Calculated band gap and surface energy (method PBEsol, code unnamed) are tabulated for 10 films that contain magnesium.

| crystal | crystal structure | film | band gap (eV) | surface energy (J/m²) |
|---|---|---|---|---|
| NaMgAs(001) | P4/nmm | 14.2 Å | 1.0 | 0.3 |
| MgB2(10-11) | P6/mmm | 10.6 Å | 0.0 | 2.0 |
| MgMoN2(11-20) | P6_3/mmc | 5.8 Å | 0.0 | 3.4 |
| SrMg2As2(10-11) | P-3m1 | 10.1 Å | 1.4 | 0.6 |
| MgZn4Te5(11-20) | R3m | 6.5 Å | 1.6 | 0.3 |
| MgNi2Sn(110) | Heusler | 8.6 Å | 0.0 | 1.2 |
| MgGa2SiN4(100) | I-42m | 11.4 Å | 0.2 | 3.3 |
| Mg2ZnCdSe4(100) | I-42m | 14.8 Å | 0.6 | 1.1 |
| Mg2C(110) | antifluorite | 3.8 Å | 0.0 | 1.3 |
| LiMgAs(100) | P4/nmm | 9.8 Å | 0.0 | 0.9 |

Where the surface energy is higher, the band gap is usually smaller. The trend does not hold for MgGa2SiN4(100) compared with MgNi2Sn(110). With a surface energy of 3.3 J/m² against 1.2 J/m², MgGa2SiN4(100) still has the larger band gap, 0.2 eV against 0.0 eV.